Crystals of space group P-6 and their density, formation energy, bulk modulus and shear modulus

We have now calculated the density, formation energy, bulk modulus and shear modulus for 9 crystals of space group P-6, using PET-OMat-S in UPET, and the results are collected in the table.

| crystal | density (g/cm³) | formation energy (eV/atom) | bulk modulus (GPa) | shear modulus (GPa) |
|---|---|---|---|---|
| Fe6SiGeSn | 7.724 | -0.0542 | 125 | 37 |
| GaNi6SnP | 8.413 | -0.3402 | 157 | 49 |
| Fe6AsP2 | 7.607 | -0.3421 | 196 | 82 |
| La3Mg3GaTl2 | 6.429 | -0.4112 | 46 | 29 |
| Hf6FeTeS | 12.326 | -0.4972 | 118 | 53 |
| VW2N3 | 12.188 | -0.5216 | 302 | 102 |
| Ti6FeTeS | 5.811 | -0.5816 | 128 | 54 |
| Ti2Co2SiGe | 6.507 | -0.6924 | 171 | 84 |
| Ca6Ag6As5P | 5.527 | -0.7745 | 60 | 36 |

None of the other crystals reaches the bulk modulus of VW2N3, which is 302 GPa, and none goes below that of La3Mg3GaTl2, which is 46 GPa. On the whole, the bulk modulus follows the shear modulus upward, although some crystals may not fit the trend. Hf6FeTeS and Fe6SiGeSn go against this. The shear modulus of Hf6FeTeS is higher (53 GPa versus 37 GPa), but its bulk modulus, 118 GPa, is lower than the 125 GPa of Fe6SiGeSn.